# Point defects in crystals that contain gallium: calculated change in volume per atom and distance to the site's neighbours

Calculations with SCAN in GPAW 26.7.0 provided the change in volume per atom and distance to the site's neighbours of the 8 point defects in crystals that contain gallium listed here.

| crystal | crystal structure | defect | change in volume (%) | mean distance to neighbours (Å) |
|---|---|---|---|---|
| Ga2PN | P3m1 | 25% Si | -1.86 | 1.7405 |
| Ga3Ir | P4_2/mnm | 25% Mn | -1.44 | 2.3985 |
| GaN | rock salt | 6.25% Co | -0.99 | 2.0569 |
| GaSb | zinc blende | 25% Si | 0.82 | 2.6414 |
| Al2GaN3 | P3m1 | Hg-doped, cell of 24 atoms | 3.10 | 2.1909 |
| GaP | I-4m2 | 25% Sn, +2.4% biaxial strain in the (001) plane | 5.42 | 2.5957 |
| Ga6Sb2As3P | Pmm2 | 16.7% Sn | 5.88 | 2.7222 |
| GaIn3P4 | Amm2 | 25% Se | 6.81 | 2.6533 |

As a tendency, the distance to the site's neighbours is larger for the crystals with a larger change in volume per atom. GaN with 6.25% Co and Ga3Ir with 25% Mn run against this tendency. The change in volume per atom is -0.99 % for GaN with 6.25% Co and -1.44 % for Ga3Ir with 25% Mn, but the distance to the site's neighbours of GaN with 6.25% Co, 2.0569 Å, is smaller than that of Ga3Ir with 25% Mn, 2.3985 Å. The change in volume per atom ranges from -1.86 % for Ga2PN with 25% Si to 6.81 % for GaIn3P4 with 25% Se.